This table covers 11 bromine-doped crystals. The density of states near the Fermi level and substitution energy shown for each were computed with PBEsol, and the runs were done in VASP.

```
crystal     crystal structure                             defect  DOS within 0.4 eV of the Fermi level (states/eV per atom)  substitution energy (eV)
SnTe2                    Pa-3         Br-doped, cell of 24 atoms                                                      0.289                     -1.19
LaTe3                       –  Br-doped, sheet, cell of 32 atoms                                                      0.659                     -1.89
PtTeSe                     Cm         Br-doped, cell of 27 atoms                                                      0.390                      0.48
ScS                 rock salt         Br-doped, cell of 32 atoms                                                      0.527                      2.02
Cu3Se2                   Cmm2         Br-doped, cell of 30 atoms                                                      0.439                      0.10
InAuTe2                   R3m         Br-doped, cell of 28 atoms                                                      0.228                      0.18
Fe2SeO                   Cmmm         Br-doped, cell of 32 atoms                                                      0.959                      3.65
In2FeS4                spinel         Br-doped, cell of 28 atoms                                                      0.417                     -0.15
Ir3Te4Se4                 P-1         Br-doped, cell of 33 atoms                                                      0.371                      0.27
Re3MoTe4S4                R3m         Br-doped, cell of 24 atoms                                                      0.219                      1.58
PdPtTe4                 P-3m1         Br-doped, cell of 24 atoms                                                      0.460                      0.44
```

The density of states near the Fermi level spans from 0.219 states/eV per atom for Br-doped Re3MoTe4S4 to 0.959 states/eV per atom for Br-doped Fe2SeO. Across the table, the density of states near the Fermi level does not follow the substitution energy in any obvious way. The 7 crystals that contain tellurium have a mean density of states near the Fermi level of 0.374 states/eV per atom, and the others one of 0.586 states/eV per atom.

These are neutral defects, and the energies assume that atoms are exchanged with the pure elements.